# Table of bulk modulus and band gap for crystals of space group Pm-3m that contain arsenic

Listed here are 8 crystals of space group Pm-3m that contain arsenic together with their bulk modulus and band gap, as calculated in VASP at the PBEsol level.

```
crystal   bulk modulus (GPa)  band gap (eV)
Sc4AsP3                101.0          0.000
Y4BiAs3                 75.3          0.000
La3YAs4                 73.0          0.000
Sn4Sb3As                62.4          0.000
Ca3AsF3                 47.2          2.186
Ca3AsCl3                41.0          1.663
Ca3AsBr3                37.8          1.499
Ca3AsI3                 33.1          1.179
```

As a rule, though not always, a higher bulk modulus comes with a smaller band gap. Compare Ca3AsF3 and Ca3AsI3: the bulk modulus is higher for Ca3AsF3 (47.2 GPa as opposed to 33.1 GPa), yet the band gap of Ca3AsF3 is larger, at 2.186 eV against 1.179 eV. Averaged over the 4 crystals that contain calcium, the band gap is 1.632 eV, compared with 0.000 eV for the others. Along the series Ca3AsF3 2.186 eV, Ca3AsCl3 1.663 eV, Ca3AsBr3 1.499 eV, Ca3AsI3 1.179 eV, in which one element is replaced by the next down its group, the band gap falls at each step.